The table below gives the density and volume per atom of 10 crystals that contain sulfur, calculated with PET-OMAD-S in UPET. The mean atomic mass is not a calculated result but follows from the formula.

```json
[
  {"crystal": "Pb2SeS", "structure": "Fd-3m", "mean atomic mass (u)": 131.4, "density (g/cm³)": 8.06, "volume per atom (Å³)": 27.050},
  {"crystal": "CdHgS2", "structure": "P4/mmm", "mean atomic mass (u)": 94.3, "density (g/cm³)": 7.84, "volume per atom (Å³)": 19.960},
  {"crystal": "Cu2TeS", "structure": "P3m1", "mean atomic mass (u)": 71.7, "density (g/cm³)": 5.90, "volume per atom (Å³)": 20.185},
  {"crystal": "MgSn2SeS2", "structure": "I4/mmm", "mean atomic mass (u)": 67.5, "density (g/cm³)": 4.92, "volume per atom (Å³)": 22.774},
  {"crystal": "BaMoS4", "structure": "I4_1/a", "mean atomic mass (u)": 60.3, "density (g/cm³)": 3.70, "volume per atom (Å³)": 27.063},
  {"crystal": "Mg3Zn3Se5S", "structure": "Cm", "mean atomic mass (u)": 58.0, "density (g/cm³)": 4.08, "volume per atom (Å³)": 23.601},
  {"crystal": "Y3ScS4", "structure": "Pm-3m", "mean atomic mass (u)": 55.0, "density (g/cm³)": 4.65, "volume per atom (Å³)": 19.620},
  {"crystal": "NaSbS2", "structure": "C2/m", "mean atomic mass (u)": 52.2, "density (g/cm³)": 3.84, "volume per atom (Å³)": 22.561},
  {"crystal": "MgGe2SeS2", "structure": "I4/mmm", "mean atomic mass (u)": 52.1, "density (g/cm³)": 4.44, "volume per atom (Å³)": 19.472},
  {"crystal": "Al2GaInS6", "structure": "Cm", "mean atomic mass (u)": 43.1, "density (g/cm³)": 3.60, "volume per atom (Å³)": 19.852}
]
```

The highest density in the table belongs to Pb2SeS, at 8.06 g/cm³, and the lowest to Al2GaInS6, at 3.60 g/cm³. There is a general tendency for a higher mean atomic mass to be accompanied by a higher density. BaMoS4 is an exception: its mean atomic mass is higher than that of MgGe2SeS2 (60.3 u against 52.1 u), yet its density is lower (3.70 g/cm³ against 4.44 g/cm³). Density equals the mean atomic mass divided by the volume per atom. For BaMoS4 the volume per atom is 27.063 Å³ and for MgGe2SeS2 it is 19.472 Å³, and this outweighs the heavier atoms of BaMoS4, making it the less dense crystal.